Here we give the mean nearest-neighbour distance and lattice parameter c of 6 crystals of space group P4bm. The values come from MACE-MPA-0 calculations in MACE. The calculations do not give the mean atomic mass. We obtain it from the formula.

| crystal | mean nearest-neighbour distance (Å) | mean atomic mass (u) | c (Å) |
|---|---|---|---|
| Y3Si6N11 | 1.823 | 29.47 | 4.88 |
| Na3V6N11 | 1.918 | 26.43 | 5.15 |
| Ba2ZrSi2O8 | 1.842 | 42.31 | 5.25 |
| Ba2HfSi2O8 | 1.838 | 49.02 | 5.26 |
| Ba2TiSi2O8 | 1.807 | 38.98 | 5.31 |
| Ba2CrSi2O8 | 1.802 | 39.29 | 5.34 |

The mean nearest-neighbour distance is largest for Na3V6N11 (1.918 Å) and smallest for Ba2CrSi2O8 (1.802 Å). The lattice parameter c and the mean nearest-neighbour distance tend to move in opposite ways. A larger lattice parameter c usually comes with a smaller mean nearest-neighbour distance. Y3Si6N11 and Ba2ZrSi2O8 are a counterexample. With 5.25 Å against 4.88 Å, Ba2ZrSi2O8 has the larger lattice parameter c. But its mean nearest-neighbour distance is larger: 1.842 Å, against 1.823 Å for Y3Si6N11. The mean nearest-neighbour distance shows no steady trend along Ba2TiSi2O8 1.807 Å, Ba2ZrSi2O8 1.842 Å, Ba2HfSi2O8 1.838 Å, even though only one element changes down a group. These calculations do not show whether all of these crystals can be made. Some of them exist only on paper.